The values in the table are computed ones: the volume per atom and density of 8 crystals that contain palladium, from r2SCAN runs in GPAW. The mean atomic mass is included for reference and is simply worked out from the formula of each crystal.

| crystal | structure | volume per atom (Å³) | mean atomic mass (u) | density (g/cm³) |
|---|---|---|---|---|
| LuPdBi | half-Heusler | 24.08 | 163.46 | 11.27 |
| Y3Pd4 | R-3 | 20.59 | 98.91 | 7.98 |
| TlPd5As | P4/mmm | 16.61 | 115.91 | 11.59 |
| Pd4Si3Ge | P2_1 | 15.18 | 72.82 | 7.97 |
| CoNi2Pd3Si3 | I-4m2 | 14.30 | 64.43 | 7.48 |
| CoNi2PdSi2Ge2 | Pmm2 | 12.80 | 60.52 | 7.85 |
| PdB | Pnma | 10.79 | 58.62 | 9.02 |
| PdAs2O6 | P-31m | 10.64 | 39.14 | 6.11 |

If you compare two crystals from the table, the one with the larger volume per atom usually also has the higher mean atomic mass. Compare Y3Pd4 with TlPd5As. Although Y3Pd4 has a larger volume per atom (20.59 Å³ versus 16.61 Å³), its mean atomic mass is lower (98.91 u versus 115.91 u). Sorted from the largest volume per atom to the smallest volume per atom, the list starts with LuPdBi at 24.08 Å³ and ends with PdAs2O6 at 10.64 Å³.